Results for crystals that contain copper: density of states near the Fermi level, formation energy and Fermi velocity

Below are 15 crystals that contain copper with their density of states near the Fermi level, formation energy and Fermi velocity, as calculated in GPAW 26.7.0 with PBE. The mean atomic mass column is taken from the formula rather than from the calculations.

```
crystal            mean atomic mass (u)  DOS within 0.2 eV of the Fermi level (states/eV per atom)  formation energy (eV/atom)  mean Fermi velocity (×10⁵ m/s)
TiCoCuRu (P4mm)                      68                                                        1.1                      -0.131                           2.168
Cd2CuAg (P4/mmm)                     99                                                        0.3                      -0.011                          11.911
NiCu3 (I4/mmm)                       62                                                        0.5                       0.019                           5.399
InCu2 (CdI2 type)                    81                                                        0.3                       0.216                          10.070
Cu2AgPb (F-43m)                     111                                                        0.2                       0.258                          10.201
CoCuRu (I4mm)                        75                                                        1.2                       0.220                           2.870
CuIr3 (P-6m2)                       160                                                        1.1                       0.107                           3.861
CoCu (CsCl type)                     61                                                        0.9                       0.275                           3.017
Co3Cu (P4/mmm)                       60                                                        1.1                       0.095                           2.909
Li2CuAs (Heusler)                    38                                                        0.3                      -0.336                           5.550
CoNiCuPt (P4mm)                      94                                                        1.0                       0.024                           3.026
NiCu2Ag (P-3m1)                      73                                                        0.6                       0.128                           5.072
AlCuAg2 (I-4m2)                      77                                                        0.3                      -0.052                          10.082
Cu3Ru (Fm-3m)                        73                                                        1.1                       0.318                           1.621
CoCu3 (Fm-3m)                        62                                                        1.4                       0.214                           1.876
```

Of all crystals in the table, Cd2CuAg has the highest Fermi velocity (11.911 ×10⁵ m/s) and Cu3Ru the lowest Fermi velocity (1.621 ×10⁵ m/s). On the whole, the Fermi velocity and the density of states near the Fermi level move in opposite directions: a higher Fermi velocity tends to come with a lower density of states near the Fermi level. The trend breaks for CoCuRu and Cu3Ru. CoCuRu has a Fermi velocity of 2.870 ×10⁵ m/s and Cu3Ru one of 1.621 ×10⁵ m/s, yet the density of states near the Fermi level is 1.2 states/eV per atom for CoCuRu and 1.1 states/eV per atom for Cu3Ru, so higher for CoCuRu. CuIr3 and CoCu also go against the trend: the Fermi velocity of CuIr3 is higher (3.861 ×10⁵ m/s against 3.017 ×10⁵ m/s), yet its density of states near the Fermi level is higher (1.1 states/eV per atom against 0.9 states/eV per atom).